Fermi velocity, mean nearest-neighbour distance and density of states near the Fermi level of crystals that contain carbon

Here we look at 16 crystals that contain carbon. Their Fermi velocity, mean nearest-neighbour distance and density of states near the Fermi level were calculated in SIESTA with vdW-DF-C09, and the table below shows the results.

| crystal | structure | mean Fermi velocity (×10⁵ m/s) | mean nearest-neighbour distance (Å) | DOS within 0.2 eV of the Fermi level (states/eV per atom) |
|---|---|---|---|---|
| NbC | WC type | 3.705 | 2.265 | 0.81 |
| TaC | WC type | 3.767 | 2.261 | 0.81 |
| Ni2CN | P4/mmm | 3.403 | 2.013 | 0.78 |
| V2CN | P4/mmm | 4.633 | 2.056 | 0.64 |
| MoC | zinc blende | 3.805 | 2.021 | 0.62 |
| HfTiC | R3m | 3.293 | 2.164 | 0.57 |
| NbVC | P3m1 | 2.442 | 2.086 | 0.57 |
| Sn3C | P3m1 | 5.961 | 2.381 | 0.53 |
| VMoC | P3m1 | 4.692 | 2.048 | 0.48 |
| WC | R3m | 4.515 | 2.183 | 0.42 |
| TaVC | P3m1 | 2.686 | 2.086 | 0.38 |
| TaC | zinc blende | 6.933 | 2.079 | 0.36 |
| Si3C | P3m1 | 5.329 | 2.037 | 0.24 |
| MoC | WC type | 5.641 | 2.188 | 0.21 |
| Ge3C | P3m1 | 4.363 | 2.145 | 0.19 |
| SiC | rock salt | 5.415 | 2.036 | 0.16 |

The mean nearest-neighbour distance ranges from 2.013 Å for Ni2CN up to 2.381 Å for Sn3C. The density of states near the Fermi level and the mean nearest-neighbour distance do not appear to be related in any clear way for these crystals.